Calculations with PBE in VASP 6.6.1 yield the Young's modulus, volume per atom and density of 15 crystals that contain chromium, which the table collects.

```
crystal,Young's modulus (GPa),volume per atom (Å³),density (g/cm³)
Cs2CrAgCl6 (P-3m1),10.88,31.3,3.385
Rb2KCrF6 (Fm-3m),40.68,18.0,3.462
Rb2NaCrF6 (Fm-3m),58.10,15.7,3.809
Ca2CrWO8 (I-4m2),71.66,14.9,4.123
Cs2NaCrF6 (Fm-3m),44.63,17.2,4.385
Rb2CrAgF6 (Fm-3m),40.45,16.8,4.391
CrFeB8 (P2/m),553.45,7.3,4.428
CrSi2 (I4/mmm),396.95,11.9,5.029
CrSi2 (P6_422),371.87,11.9,5.040
CrAgS2 (R3m),76.58,18.4,5.046
Cr2CdSe4 (spinel),66.97,22.9,5.511
TiCrH (Amm2),180.84,10.1,5.523
CrTe (rock salt),76.26,23.4,6.368
ZrCrN2 (P4/mmm),362.55,10.9,6.521
Cr3Mo (Fm-3m),300.72,12.7,8.263
```

The Young's modulus ranges from 10.88 GPa for Cs2CrAgCl6 to 553.45 GPa for CrFeB8. As a tendency, the Young's modulus is lower in those crystals whose volume per atom is larger. CrTe and Rb2CrAgF6 go against this tendency: CrTe has the larger volume per atom of the two (23.4 Å³ against 16.8 Å³), yet its Young's modulus, 76.26 GPa, is higher than that of Rb2CrAgF6, 40.45 GPa. The tendency also fails for CrAgS2 and Rb2NaCrF6. Of the two, CrAgS2 has the larger volume per atom, at 18.4 Å³ against 15.7 Å³, while its Young's modulus (76.58 GPa) is higher than that of Rb2NaCrF6 (58.10 GPa).